**Computed effective hole mass and band gap of some crystals that contain calcium**

The table collects calculated effective hole mass and band gap for 15 crystals that contain calcium. The method was WC, and the program FLEUR MaX-R8.1. All structures had first been relaxed with r2SCAN, and the calculations were then done on them. The mean atomic mass needs no calculation of this kind, since it follows from the formula alone.

| crystal | structure | hole mass (mₑ) | band gap (eV) | mean atomic mass (u) |
|---|---|---|---|---|
| Ca2AuP | Heusler | 0.09 | 0.31 | 77.0 |
| CaMg2Bi2 | P-3m1 | 0.08 | 0.48 | 101.3 |
| CaAl2C2 | P-3m1 | 0.47 | 0.74 | 23.6 |
| CaMg2Sb2 | P-3m1 | 0.21 | 0.80 | 66.4 |
| CaZnO2 | P-4m2 | 3.40 | 1.15 | 34.4 |
| SrCa2AsBr3 | P4/mmm | 0.32 | 1.31 | 68.9 |
| SrCaTe2 | P4/mmm | 0.32 | 1.58 | 95.7 |
| Sr2CaTe3 | P-3m1 | 0.33 | 1.61 | 99.7 |
| Sr2CaSe3 | P-3m1 | 0.40 | 2.06 | 75.4 |
| SrCaS2 | P4/mmm | 0.50 | 2.31 | 48.0 |
| CaZr2PbO6 | Cmmm | 0.52 | 2.88 | 52.6 |
| Ca2ZnWO6 | I4/m | 0.73 | 3.04 | 42.5 |
| BaCaZr2O6 | Cmmm | 1.25 | 3.12 | 45.6 |
| Sr2CaO3 | P-3m1 | 0.80 | 3.26 | 43.9 |
| CaCl2 | rutile | 2.13 | 5.25 | 37.0 |

- Looking down the column for band gap, we find the largest value for CaCl2 (5.25 eV) and the smallest for Ca2AuP (0.31 eV).
- There is a tendency for effective hole mass and band gap to go together: a larger effective hole mass generally comes with a larger band gap.
- Compare CaZnO2 with SrCaS2. The effective hole mass of CaZnO2 is 3.40 mₑ, that of SrCaS2 0.50 mₑ, and yet the band gap of CaZnO2 (1.15 eV) is smaller than that of SrCaS2 (2.31 eV).